Surface energy, mean nearest-neighbour distance and work function across films with (111) faces

The table below lists the surface energy, mean nearest-neighbour distance and work function of 11 films with (111) faces, calculated with PBEsol in the unnamed plane-wave code.

```
crystal	crystal structure	film	surface energy (J/m²)	mean nearest-neighbour distance (Å)	work function (eV)
TiPt3(111)	Cu3Au type	13.5 Å	1.988	2.6561	5.31
PdRu3(111)	Cu3Au type	13.1 Å	2.413	2.6165	5.17
CoSi2(111)	fluorite	15.3 Å	1.689	2.2875	5.14
TiGa3(111)	Cu3Au type	9.1 Å	0.626	2.6909	4.35
Ga2Au(111)	antifluorite	3.5 Å	0.676	2.5519	4.31
GdPt3(111)	Cu3Au type	9.4 Å	1.752	2.8269	4.29
Ti3Ag(111)	Cu3Au type	4.7 Å	1.890	2.7291	4.22
In8Ag3Au(111)	Pm-3m	3.8 Å	0.598	2.7726	4.22
NbCd3(111)	Cu3Au type	9.8 Å	1.502	2.8569	4.17
ThTl3(111)	Cu3Au type	8.2 Å	0.860	3.2485	3.84
CeAl3(111)	Cu3Au type	19.9 Å	1.313	2.9594	3.45
```

The mean nearest-neighbour distance ranges from 2.2875 Å for CoSi2(111) up to 3.2485 Å for ThTl3(111). We can see a general tendency here: where the mean nearest-neighbour distance is larger, the work function is mostly smaller. Looking closely, TiPt3(111) and CoSi2(111) do not fit the pattern. The mean nearest-neighbour distance is 2.6561 Å for TiPt3(111) and 2.2875 Å for CoSi2(111), while the work function is 5.31 eV for TiPt3(111) and 5.14 eV for CoSi2(111), so the work function of TiPt3(111) is larger.